## Crystals of space group P6_3/mmc: volume per atom and Young's modulus

Below are 11 crystals of space group P6_3/mmc with their volume per atom and Young's modulus. All values come from rev-vdW-DF2 calculations run in VASP 6.6.1.

```
crystal  volume per atom (Å³)  Young's modulus (GPa)
BN                        8.9                    228
RuS2                     17.6                     59
WS2                      18.0                    105
TiS2                     18.9                     50
RuSe2                    20.2                     47
WSe2                     20.6                     91
GaS                      21.8                     53
GaSe                     25.0                     45
WTe2                     25.5                     78
CdSe                     27.7                     35
HfTe2                    30.3                     39
```

Sorting by volume per atom roughly reverses the order by Young's modulus: a larger volume per atom mostly goes with a lower Young's modulus. WTe2 and RuSe2 break the pattern. WTe2 has the larger volume per atom, 25.5 Å³ to 20.2 Å³, but its Young's modulus is higher, 78 GPa to 47 GPa.

WSe2 and RuS2 form a further exception. WSe2's volume per atom is larger, at 20.6 Å³ against 17.6 Å³, and still its Young's modulus is higher: 91 GPa against 59 GPa for RuS2. In the series WS2 105 GPa, WSe2 91 GPa, WTe2 78 GPa, each step down the group gives a lower Young's modulus.